This table holds calculated substitution energy and change in volume per atom for 16 point defects in crystals that contain oxygen. The method was LDA, and the program was VASP 6.6.1.

```
crystal	crystal structure	defect	substitution energy (eV)	change in volume (%)
FeCoC2O6	R-3	Ga-doped, cell of 40 atoms	-1.80	0.10
LiInO	Cmmm	Mg-doped, −0.8% biaxial strain in the (110) plane, cell of 24 atoms	-1.17	-0.55
LiInTeO	Pmm2	Ga-doped, cell of 32 atoms	-0.52	-1.36
KScO2	R-3m	Eu-doped, cell of 28 atoms	0.03	-1.26
Mg2ZnO3	P3m1	Ga-doped, cell of 36 atoms	0.14	0.89
GeO2	P4_2/mnm	Ga-doped, cell of 24 atoms	1.35	1.22
CaZrO3	P3m1	Sc-doped, +2% biaxial strain in the (0001) plane, cell of 30 atoms	2.48	0.17
Cu2O	Pn-3m	N-doped, cell of 24 atoms	2.49	-0.38
SnO2	P4_2/mnm	Bi-doped, +3% biaxial strain in the (001) plane, cell of 24 atoms	2.52	1.85
CuO	P4_2/mmc	N-doped, cell of 32 atoms	2.60	-0.30
Hf2SiSnO8	I-4m2	Bi-doped, cell of 48 atoms	3.25	1.31
Ba2CaIrO6	Fm-3m	K-doped, cell of 30 atoms	3.40	-0.45
MgGa2O4	spinel	In-doped, cell of 28 atoms	4.47	3.74
SrCaO2	R-3m	N-doped, cell of 28 atoms	5.92	0.76
Na4Br2O	I4/mmm	P-doped, cell of 35 atoms	6.18	8.06
SiO2	P4_2/mnm	Pd-doped, cell of 24 atoms	7.87	4.10
```

Change in volume per atom and substitution energy tend to rise together in this table. The tendency fails for Ga-doped Mg2ZnO3 and K-doped Ba2CaIrO6: change in volume per atom 0.89 % against −0.45 %, substitution energy 0.14 eV against 3.40 eV. The crystal with the larger change in volume per atom, Ga-doped Mg2ZnO3, has the lower substitution energy. At the ends of the substitution energy range stand Ga-doped FeCoC2O6, with −1.80 eV, and Pd-doped SiO2, with 7.87 eV. The defects are neutral, and their energies are for atoms exchanged with the pure elements.